# Calculated maximum shift of a host atom and defect formation energy of point defects in crystals that contain silicon

This table reports calculated maximum shift of a host atom and defect formation energy for 12 point defects in crystals that contain silicon. The calculations were made with SevenNet-l3i5 in SevenNet 0.13.0.

```
crystal     crystal structure                                                      defect  max. shift of a host atom (Å)  defect formation energy (eV)
ZrTiSi4                  P2/c  Si vacancy (next to 5 Si, 1 Ti and 4 Zr), cell of 35 atoms                          0.086                           1.6
SiGeO4                   Cmmm                                Ge vacancy, cell of 23 atoms                          0.112                          10.9
ZrTaIr2Si2             Pmn2_1                         Ir-on-Zr antisite, cell of 24 atoms                          0.136                           2.1
SiGeSn2                   R3m                         Sn-on-Ge antisite, cell of 28 atoms                          0.139                           0.3
Si3N4                   I-43d                           Li interstitial, cell of 29 atoms                          0.211                           2.6
TaNb2SiC4                P3m1                                Ta vacancy, cell of 31 atoms                          0.291                           4.1
Hf3Si3N8                   C2                   N vacancy (site 3 of 4), cell of 27 atoms                          0.305                           3.7
Zr2SiGeO8                 I-4           Si-on-Zr antisite (site 2 of 2), cell of 24 atoms                          0.387                           5.2
SiGe7                    Amm2                  Ge vacancy (site 2 of 5), cell of 31 atoms                          0.404                           1.8
Si4Sn                      Cm                  Sn vacancy (site 1 of 2), cell of 29 atoms                          0.576                           2.2
NbSiC2                    R3m                           Cu interstitial, cell of 29 atoms                          0.614                           1.4
Si9C                      R3m                  Si vacancy (site 6 of 9), cell of 39 atoms                          0.954                           2.3
```

Among these crystals, the maximum shift of a host atom reaches its maximum of 0.954 Å for the Si vacancy in Si9C and its minimum of 0.086 Å for the Si vacancy in ZrTiSi4. The maximum shift of a host atom does not follow the defect formation energy in any evident way here. Each defect is neutral, and its energy is stated for atoms exchanged with the pure elements.